Table of band gaps for crystals that contain oxygen

We calculate the band gaps of 11 crystals that contain oxygen with HSEsol, using the unnamed plane-wave code, and collect the results in the table below. A separate PBE relaxation fixed the crystal structures before this step. Note the difference in origin: the calculations give the other values, while the formula gives the mean atomic mass.

| crystal | mean atomic mass (u) | band gap (eV) |
|---|---|---|
| Mg2SiSnO6 (R3) | 29.1 | 5.0 |
| La2NiSiO6 (P-1) | 46.1 | 4.8 |
| SiGeO4 (P-42_1m) | 27.5 | 4.5 |
| K4NbSbO6 (P3) | 38.9 | 3.9 |
| TiSi2SnO8 (Cmmm) | 29.2 | 3.5 |
| ZrTi2Pb3O9 (Cmm2) | 63.5 | 3.5 |
| Hf3TiO8 (P4/mmm) | 59.3 | 2.8 |
| ZrHfSn2O6 (P4/mmm) | 60.3 | 2.6 |
| InCuO2 (P3m1) | 52.6 | 0.0 |
| BaSrRuPbO6 (I-4) | 62.9 | 0.0 |
| TaWO4 (P-42_1m) | 71.5 | 0.0 |

As the mean atomic mass rises, the band gap tends to fall. The tendency breaks for ZrTi2Pb3O9 and InCuO2. With 63.5 u against 52.6 u, the mean atomic mass of ZrTi2Pb3O9 is higher, yet its band gap (3.5 eV) is larger than that of InCuO2 (0.0 eV). Keep in mind that the calculations say nothing about whether each crystal can actually be made, and some exist only on paper.